**Results for crystals of two elements: Fermi velocity and mean nearest-neighbour distance**

For 14 crystals of two elements, the table gives the Fermi velocity and mean nearest-neighbour distance as calculated with PBEsol in GPAW.

```
crystal,mean Fermi velocity (×10⁵ m/s),mean nearest-neighbour distance (Å)
TiH2 (fluorite),1.95,1.895
NiSi2 (fluorite),6.63,2.340
MoAs (I4_1md),3.44,2.536
TiGe (P4/nmm),4.48,2.562
VPt2 (Immm),4.67,2.678
PdRh (P4/mmm),3.57,2.707
TaMo3 (R-3m),7.45,2.735
ZrRh (CsCl type),5.58,2.820
LiAl3 (Cu3Au type),11.95,2.835
LiIn (CsCl type),12.38,2.892
MgAu3 (Cu3Au type),10.39,2.893
MgSn (rock salt),9.87,2.949
YAu (CsCl type),6.10,3.076
Mg3Al (Cu3Au type),10.08,3.076
```

At the extremes of Fermi velocity stand LiIn with 12.38 ×10⁵ m/s and TiH2 with 1.95 ×10⁵ m/s. The Fermi velocity and the mean nearest-neighbour distance tend to increase together across the table.

The tendency does not hold for LiAl3 and YAu: the Fermi velocity of LiAl3 is higher (11.95 ×10⁵ m/s against 6.10 ×10⁵ m/s), but its mean nearest-neighbour distance, 2.835 Å, is smaller than that of YAu, 3.076 Å. A mean Fermi velocity of 10.11 ×10⁵ m/s holds for the 3 crystals that contain magnesium, and one of 6.20 ×10⁵ m/s for the others.